**Results for films with (0001) faces: density of states near the Fermi level and work function**

In the table that follows, 9 films with (0001) faces are listed together with their density of states near the Fermi level and work function. These values were not measured but calculated, with LDA in VASP 6.6.1. The crystal structures had been relaxed beforehand with r2SCAN.

| crystal | crystal structure | film | DOS within 0.2 eV of the Fermi level (states/eV per atom) | work function (eV) |
|---|---|---|---|---|
| BaPb3(0001) | R-3m | 22.6 Å | 0.51 | 3.3 |
| Sc3Al(0001) | P6_3/mmc | 9.9 Å | 1.71 | 3.9 |
| WMo2(0001) | CdI2 type | 5.4 Å | 1.15 | 4.2 |
| NbSi2(0001) | P6_222 | 11.0 Å | 0.77 | 4.3 |
| Ti4Al3(0001) | P6_3/m | 11.2 Å | 1.06 | 4.5 |
| PaPt3(0001) | P6_3/mmc | 10.1 Å | 0.71 | 4.7 |
| Ag3Au2(0001) | R-3m | 11.8 Å | 0.29 | 5.0 |
| InNi3(0001) | P6_3/mmc | 10.4 Å | 1.38 | 5.0 |
| Pd2Pt7(0001) | P-31m | 6.8 Å | 2.50 | 6.1 |

In this table, knowing the density of states near the Fermi level of a crystal said little about its work function.